**Table of ionisation energy and band gap for films that contain germanium**

In the table, 10 films that contain germanium are given with their ionisation energy and band gap, which were obtained from RPBE calculations in VASP. The calculations were done on structures that had previously been relaxed with PBEsol.

```
crystal         crystal structure                    film  ionisation energy (eV)  band gap (eV)
TiGe2O6(001)                   C2                  11.6 Å                   8.184           3.55
Hf3Ge2O10(001)                  –  8 Å, Ge at the surface                   6.866           2.67
GeS2(110)                   I-42d                   9.8 Å                   6.575           2.07
PtGeO3(010)                    Cc                  17.6 Å                   5.630           0.45
Si3Ge(11-20)                  R3m         7.8 Å, H-capped                   4.641           1.25
SiGeSn(100)                  Ima2         6.2 Å, H-capped                   4.577           1.28
Ge2SeS(010)                    Cm                   9.6 Å                   4.524           0.60
SiGeSn2(11-20)                R3m         8.6 Å, H-capped                   4.481           1.02
SiGe(010)                    Imm2        12.9 Å, H-capped                   4.350           0.56
Ca4SiGe(101)               P4/mmm                  16.4 Å                   2.709           0.62
```

For TiGe2O6(001), an ionisation energy of 8.184 eV is calculated, which is the highest in the table. The lowest ionisation energy is that of Ca4SiGe(101), 2.709 eV. In general, the ionisation energy is higher where the band gap is larger.

An exception is found for SiGeSn2(11-20) and PtGeO3(010): the band gap of SiGeSn2(11-20) is larger (1.02 eV against 0.45 eV), yet its ionisation energy is lower (4.481 eV against 5.630 eV). Among the listed crystals, 3 contain oxygen. Their mean ionisation energy is 6.893 eV, against 4.551 eV for the others.